The table below gives the density and volume per atom for 16 crystals that contain aluminium. All values were obtained from PBEsol calculations carried out in VASP 6.6.1.

```
crystal,structure,density (g/cm³),volume per atom (Å³)
Al4AsP2N,R3m,2.93,18.342
GaAlP2,Pmc2_1,3.25,20.294
Sc2AlB3N6,P31m,3.44,9.382
AlIn2P3,Imm2,4.10,23.570
NbAlO4,P-1,4.22,12.047
Al3InAs4,Pmm2,4.27,24.106
Ti2AlFeO6,R-3,4.43,10.287
LaAl7N8,P4/mmm,4.59,9.944
Al3Ag,Pmmm,4.80,16.336
ZnAl,Cmmm,4.82,15.919
Al2CdTe4,P-42m,5.06,31.719
Al2In4Sb3As3,P3m1,5.16,29.604
AlGa3In2N6,Cm,6.09,12.488
AlMoN2,P-3m1,6.88,9.107
Ta3Al4Ni2,C222,9.35,15.164
AlAgPtRu2,I4mm,12.34,14.325
```

No systematic correlation between the volume per atom and the density is apparent in these data. The relation used throughout is that density is the mean atomic mass divided by the volume per atom, where a mass in u and a volume in Å³ give g/cm³ after multiplication by 1.6605. Values of the density span the interval between 2.93 g/cm³, found for Al4AsP2N, and 12.34 g/cm³, found for AlAgPtRu2.